## Point defects in crystals that contain indium: change in volume per atom and distance to the site's neighbours

Here we look at 10 point defects in crystals that contain indium. Their change in volume per atom and distance to the site's neighbours were calculated in UPET with PET-MAD-S 1.6+D3(BJ), and the table below shows the results.

| crystal | crystal structure | defect | change in volume (%) | mean distance to neighbours (Å) |
|---|---|---|---|---|
| GaInS2 | R3m | 25% Sb | 7.129 | 2.6775 |
| GaInAs2 | R3m | Sn-doped, +0.8% biaxial strain in the (0001) plane, cell of 28 atoms | 0.843 | 2.6610 |
| InAs | Pa-3 | Sn-doped, cell of 32 atoms | 0.465 | 2.6505 |
| In6AsP5 | Cm | S-doped, cell of 24 atoms | 0.369 | 2.6442 |
| AlGaIn2As2P2 | Cm | Pb-doped, cell of 32 atoms | 0.915 | 2.6319 |
| InSe | P-6m2 | 25% As | −1.000 | 2.6254 |
| InAgSe2 | I-42d | Zn-doped, cell of 32 atoms | −1.852 | 2.4293 |
| InBP2 | P-4m2 | Si-doped, cell of 32 atoms | −1.981 | 2.2719 |
| Y2ScInN4 | R3m | Ti-doped, cell of 32 atoms | −1.407 | 2.1972 |
| AlInO3 | R3m | 25% Ge | −3.925 | 1.9368 |

As a rule, though not without exceptions, the crystals whose change in volume per atom is larger are also those whose distance to the site's neighbours is larger. Contrary to this tendency, Pb-doped AlGaIn2As2P2 has a larger change in volume per atom than Sn-doped InAs (0.915 % against 0.465 %), while its distance to the site's neighbours is smaller (2.6319 Å against 2.6505 Å).